### Computed defect formation energy, maximum shift of a host atom and outward shift of the neighbours for selected point defects in crystals that contain aluminium

In the table, 21 point defects in crystals that contain aluminium appear with their defect formation energy, maximum shift of a host atom and outward shift of the neighbours. Each value was calculated with PET-MAD-S 1.6 in UPET.

\begin{tabular}{lrrrrr}
\hline
crystal & crystal structure & defect & defect formation energy (eV) & max. shift of a host atom (Å) & mean outward shift of neighbours (Å) \\
\hline
ScAlAg2 & Heusler & Ag vacancy, cell of 31 atoms & 0.714 & 0.30 & -0.13 \\
Al4CuRu & P4/mmm & Ru-on-Cu antisite, cell of 24 atoms & -1.759 & 0.13 & 0.00 \\
BaAl4 & I4/mmm & Al vacancy (4-fold site), cell of 24 atoms & 0.945 & 0.12 & 0.03 \\
MgAl2 & P-3m1 & Mg vacancy, cell of 23 atoms & 0.887 & 0.05 & -0.02 \\
Al4CoIr & P4/mmm & Al vacancy, cell of 23 atoms & 2.202 & 0.17 & -0.05 \\
ScAlGaInO6 & R3 & Al-on-In antisite, cell of 40 atoms & -3.115 & 0.22 & -0.16 \\
AlRu & CsCl type & Al-on-Ru antisite, cell of 32 atoms & 1.487 & 0.10 & 0.10 \\
AlAs & rock salt & As-on-Al antisite, cell of 54 atoms & 1.594 & 0.04 & 0.04 \\
Al3In3Sb2AsP3 & Pmm2 & In-on-Al antisite (next to 3 P and 1 Sb), cell of 48 atoms & 0.437 & 0.17 & 0.15 \\
Al10CuPt4 & I4/mmm & Al vacancy (site 1 of 3), cell of 29 atoms & 2.564 & 0.05 & -0.01 \\
NbAlRu2 & Heusler & Ru vacancy, cell of 31 atoms & 2.206 & 0.08 & -0.05 \\
TaNbAl6 & Cmmm & Al vacancy (site 1 of 3), cell of 31 atoms & 2.005 & 0.06 & -0.03 \\
GaAlSb2 & P3m1 & Al-on-Ga antisite, cell of 36 atoms & -0.058 & 0.01 & 0.00 \\
AlCuSeS & Cm & Se-on-S antisite, −2.25\% biaxial strain in the (11-20) plane, cell of 36 atoms & 0.553 & 0.13 & 0.11 \\
AlGaSbAs & R3m & Al-on-Ga antisite, cell of 28 atoms & -0.065 & 0.02 & 0.01 \\
Al4GaSbAs4 & R3m & Ga-on-Al antisite (site 3 of 4), cell of 40 atoms & 0.348 & 0.01 & 0.01 \\
AlCuIr & Pmmm & Ir vacancy, cell of 23 atoms & 2.214 & 0.10 & -0.05 \\
AlIr3 & Cu3Au type & Ir-on-Al antisite, cell of 32 atoms & -0.465 & 0.02 & -0.02 \\
Nb2AlC & P6\_3/mmc & Nb-on-Al antisite, cell of 32 atoms & 1.058 & 0.06 & 0.02 \\
Al & hcp & Al vacancy, cell of 47 atoms & 0.701 & 0.04 & -0.04 \\
AlCu3Ag3Sn & Pm & Al-on-Cu antisite (site 3 of 3), cell of 32 atoms & 0.104 & 0.20 & 0.02 \\
\hline
\end{tabular}

At one end of the range stood the Al vacancy in Al10CuPt4, with a defect formation energy of 2.564 eV, the highest defect formation energy in the table. At the other end stood the Al-on-In antisite in ScAlGaInO6, with -3.115 eV. Sorting the crystals by defect formation energy left their outward shift of the neighbours values in no recognisable order. The 4 crystals that contain gallium had a mean defect formation energy of -0.723 eV, against 1.026 eV for the rest. All defects were taken as neutral. Their energies referred to atoms exchanged with the pure elements.